### Crystals that contain platinum: density of states near the Fermi level and density

In this exercise we work with 14 crystals that contain platinum, whose density of states near the Fermi level and density were computed at the LDA level in VASP. Mean atomic masses need no calculation of this kind, since they follow from the formula.

| crystal | structure | DOS within 0.2 eV of the Fermi level (states/eV per atom) | density (g/cm³) | mean atomic mass (u) |
|---|---|---|---|---|
| PtGe | P2_13 | 0.308 | 14.0 | 133.86 |
| LaPt5 | P6/mmm | 0.701 | 17.1 | 185.72 |
| CoNi2PtSi2 | P3m1 | 0.505 | 10.5 | 71.26 |
| TiAl2Pt | P4/mmm | 0.363 | 8.4 | 74.23 |
| PtSi2 | Pnnm | 0.326 | 8.9 | 83.75 |
| Co2PtSi6 | P-3m1 | 0.248 | 6.6 | 53.50 |
| PtSi | Pmma | 0.344 | 13.1 | 111.58 |
| Al3CuPt | P3m1 | 0.200 | 7.5 | 67.91 |
| PtW2 | fluorite | 1.079 | 17.5 | 187.59 |
| PdPt | CsCl type | 1.095 | 17.1 | 150.75 |
| ZrPtGe2 | P4/nmm | 0.477 | 10.7 | 107.89 |
| Cu3PtAs2 | P-4m2 | 0.374 | 10.4 | 89.26 |
| Ni3CuPt2 | P2/m | 1.560 | 14.6 | 104.96 |
| CuPt | P3m1 | 0.531 | 16.3 | 129.31 |

Reading down the column, PtW2 has the highest density, 17.5 g/cm³, and Co2PtSi6 the lowest, 6.6 g/cm³. If the rows are compared pairwise, the one with the higher density usually also has the higher mean atomic mass. Against the tendency, CoNi2PtSi2 combines a higher density than PtSi2 (10.5 g/cm³ against 8.9 g/cm³) with a mean atomic mass that is lower (71.26 u against 83.75 u). Why is PtSi2 less dense than CoNi2PtSi2 despite its heavier atoms? Each atom occupies more space (15.6 Å³ against 11.2 Å³), and since density is mean atomic mass over volume per atom, this outweighs the extra mass.